For 10 films that contain oxygen, the electron affinity and net spin moment per atom were calculated with PBE in CP2K, and the table gathers the results.

| crystal | crystal structure | film | electron affinity (eV) | net moment per atom (μB) |
|---|---|---|---|---|
| Li2CuO2(010) | Immm | 5.6 Å | 2.7 | 0.200 |
| MnZnSO(11-20) | P3m1 | 3.6 Å | 3.5 | 1.250 |
| La2AlFeO6(11-20) | R-3 | 11.1 Å | 4.4 | 0.500 |
| Zn2NiO3(110) | – | 10 Å, Ni at the surface | 4.9 | 0.333 |
| NbCrO4(110) | I4_1md | 4.7 Å | 5.1 | 0.500 |
| TiNiO3(10-11) | R-3 | 8.4 Å | 5.3 | 0.400 |
| NbMnO4(100) | I-4m2 | 3.9 Å | 5.6 | 0.667 |
| MnO2(001) | Pnma | 9.2 Å | 6.1 | 1.000 |
| LiNiO2(100) | C2/m | 4.8 Å | 6.4 | 0.249 |
| CrO2(001) | – | 7 Å, O at the surface | 6.4 | 0.667 |

Set against each other, the net spin moments per atom and electron affinities of these crystals scatter without a clear pattern. Among the 3 crystals that contain manganese, the mean net spin moment per atom is 0.972 μB, compared with 0.407 μB among the others.